Calculated density, formation energy and volume per atom for crystals of two elements

The following density, formation energy and volume per atom of 10 crystals of two elements were calculated with SIESTA at the AM05 level. The mean atomic mass is not a calculated result but follows from the formula.

```
crystal   structure  density (g/cm³)  formation energy (eV/atom)  volume per atom (Å³)  mean atomic mass (u)
CaPb3    Cu3Au type              9.3                      -0.363                 29.57                 165.4
Ti2W3          C2/m             13.7                      -0.055                 15.70                 129.5
LiLa3    Cu3Au type              5.5                       0.156                 32.15                 105.9
YAg5         P6/mmm              8.8                      -0.101                 19.85                 104.7
ZrCu           Cmcm              7.6                      -0.105                 16.84                  77.4
Lu2Zn17        R-3m              8.9                      -0.243                 14.40                  76.9
InN         WC type              8.0                       0.425                 13.29                  64.4
Nb2O5        I4/mmm              3.3                      -2.614                 18.86                  38.0
GaH3          Fd-3m              2.4                       0.187                 12.60                  18.2
LiO        P4_2/mmc              1.8                      -1.140                 10.73                  11.5
```

The volume per atom tends to follow the mean atomic mass: a higher mean atomic mass usually comes with a larger volume per atom. Compare Ti2W3 with YAg5: the mean atomic mass is 129.5 u against 104.7 u, while the volume per atom is 15.70 Å³ against 19.85 Å³, so the volume per atom of Ti2W3 is smaller despite its higher mean atomic mass.